Films with (11-20) faces compared by electron affinity and band gap

We report electron affinity and band gap of 14 films with (11-20) faces, all computed with LDA using SIESTA 5.4.2. The underlying crystal structures were obtained by relaxation with PBE.

```
crystal          crystal structure             film  electron affinity (eV)  band gap (eV)
ZnTe(11-20)               wurtzite            6.5 Å                    3.46           2.26
MgZnO2(11-20)                 P3m1            4.9 Å                    3.60           2.22
Al5As2P3(11-20)                R3m            4.0 Å                    3.81           2.13
GaAlN2(11-20)                  R3m            9.5 Å                    3.94           2.00
ZnGeO3(11-20)                  R-3            5.0 Å                    5.48           1.89
CaHfPN(11-20)                  R3m            3.5 Å                    2.76           1.84
MgCd2Te3(11-20)               P3m1            9.3 Å                    4.00           1.69
Si3Sn(11-20)                   R3m  6.1 Å, H-capped                    3.53           1.40
AlGaInP3(11-20)               P3m1            8.0 Å                    4.22           1.34
ZnSiN2(11-20)                  R3m            9.3 Å                    4.33           1.26
SiGe(11-20)                   P3m1  7.9 Å, H-capped                    3.47           1.20
LiNbS3(11-20)                  R3c            9.5 Å                    5.37           1.09
Y4CdAs4S(11-20)                R3m            9.0 Å                    3.40           1.07
MgAl2N2(11-20)                R-3m            7.6 Å                    3.52           0.53
```

No clear trend links the electron affinity to the band gap for these crystals. MgZnO2(11-20) and Si3Sn(11-20) match closely in electron affinity, at 3.60 eV and 3.53 eV, yet their band gaps are 2.22 eV and 1.40 eV.